Band gaps in a set of crystals that contain iodine

We calculated the band gaps of 6 crystals that contain iodine with r2SCANh, using VASP 6.6.1. The results are summarized in the table. Structural relaxation was done beforehand, with PBE+D3(BJ). The mean atomic mass is not a result of the calculations. It follows directly from the formula.

```
crystal  structure  mean atomic mass (u)  band gap (eV)
Zn2AsI        P3m1                    83            1.3
VI2      CdI2 type                   102            3.1
Zn2SbI        P3m1                    95            0.3
YTaIBr7         P1                    96            2.1
CdHgI4       P-4m2                   137            2.4
Zn2PI         P3m1                    72            1.8
```

The largest band gap in the table belongs to VI2, at 3.1 eV, and the smallest to Zn2SbI, at 0.3 eV. Crystals with a larger band gap tend to have a higher mean atomic mass as well. For Zn2PI and Zn2SbI, the relation is reversed. The band gap of Zn2PI is larger (1.8 eV against 0.3 eV), but its mean atomic mass is lower (72 u against 95 u). The 3 crystals that contain zinc have a mean band gap of 1.1 eV, while the others have a mean of 2.5 eV. The band gap drops steadily as one element is replaced by the next heavier member of its group (Zn2PI 1.8 eV, Zn2AsI 1.3 eV, Zn2SbI 0.3 eV).